### Maximum atomic spin moment, density of states near the Fermi level and defect formation energy for a set of oxygen vacancies

In the following table, 16 oxygen vacancies are compared by their maximum atomic spin moment, density of states near the Fermi level and defect formation energy, each value calculated with PBEsol in VASP.

| crystal | crystal structure | defect | max. spin moment of an atom (μB) | DOS within 0.4 eV of the Fermi level (states/eV per atom) | defect formation energy (eV) |
|---|---|---|---|---|---|
| Na2IrO3 | C2/m | O vacancy (site 2 of 2), cell of 35 atoms | 0.5 | 0.50 | 3.424 |
| Ni8CO | P4/mmm | O vacancy, cell of 39 atoms | 0.7 | 1.31 | 0.692 |
| BaCoO3 | P6_3/mmc | O vacancy, cell of 29 atoms | 0.9 | 0.47 | 2.338 |
| Sr2NbRuO6 | I4/m | O vacancy (4-fold site), cell of 29 atoms | 1.0 | 0.31 | 4.824 |
| TiVO4 | P-42_1m | O vacancy (next to 2 Ti and 1 V), cell of 23 atoms | 1.4 | 0.40 | 3.893 |
| Hf2TiVO8 | P2/m | O vacancy (next to 2 Hf and 1 Ti), cell of 23 atoms | 1.5 | 0.34 | 5.799 |
| NbVO4 | P2_1 | O vacancy (site 3 of 4), cell of 35 atoms | 1.8 | 0.46 | 5.164 |
| VClO | – | O vacancy, sheet, cell of 23 atoms | 1.9 | 0.79 | 5.046 |
| Fe2O3 | R-3c | O vacancy, cell of 39 atoms | 2.0 | 0.80 | 3.409 |
| MnCrO4 | Cmmm | O vacancy (next to 1 Cr and 2 Mn), cell of 23 atoms | 2.6 | 0.44 | 3.177 |
| Sr3Fe2CuO6 | P4/mmm | O vacancy (next to 2 Fe), cell of 47 atoms | 2.8 | 0.45 | 4.481 |
| Ba2NbFeO6 | P4/mmm | O vacancy (next to 2 Nb), cell of 29 atoms | 3.4 | 0.28 | 5.392 |
| Mg6ZnCrO8 | P4/mmm | O vacancy (next to 2 Cr and 4 Mg), cell of 31 atoms | 3.5 | 0.07 | 5.635 |
| KLaTaFeO6 | P4mm | O vacancy (site 2 of 4), cell of 29 atoms | 3.6 | 0.28 | 4.446 |
| LiMg6MnO8 | P4/mmm | O vacancy (next to 4 Mg and 2 Mn), cell of 31 atoms | 3.7 | 0.05 | 5.062 |
| Mg3MnZn2O6 | P3m1 | O vacancy (site 4 of 6), cell of 35 atoms | 4.3 | 0.04 | 3.878 |

A tendency can be seen for the maximum atomic spin moment to be smaller in crystals whose density of states near the Fermi level is higher. For the O vacancy in Fe2O3 and the O vacancy in Sr2NbRuO6 the tendency does not hold. With 0.80 states/eV per atom, the density of states near the Fermi level of the O vacancy in Fe2O3 is higher than the 0.31 states/eV per atom of the O vacancy in Sr2NbRuO6, yet its maximum atomic spin moment, 2.0 μB, is larger than 1.0 μB. Likewise, the O vacancy in VClO has a higher density of states near the Fermi level than the O vacancy in TiVO4 (0.79 states/eV per atom versus 0.40 states/eV per atom), while its maximum atomic spin moment is larger, with 1.9 μB for the O vacancy in VClO against 1.4 μB for the O vacancy in TiVO4. The O vacancy in Ni8CO has the highest density of states near the Fermi level in the table, 1.31 states/eV per atom, and the O vacancy in Mg3MnZn2O6 the lowest density of states near the Fermi level, 0.04 states/eV per atom. Taken on their own, the 3 crystals that contain magnesium give a mean density of states near the Fermi level of 0.05 states/eV per atom, against 0.53 states/eV per atom for the rest. In what follows, defects are neutral, and each energy assumes that atoms are exchanged with the pure elements.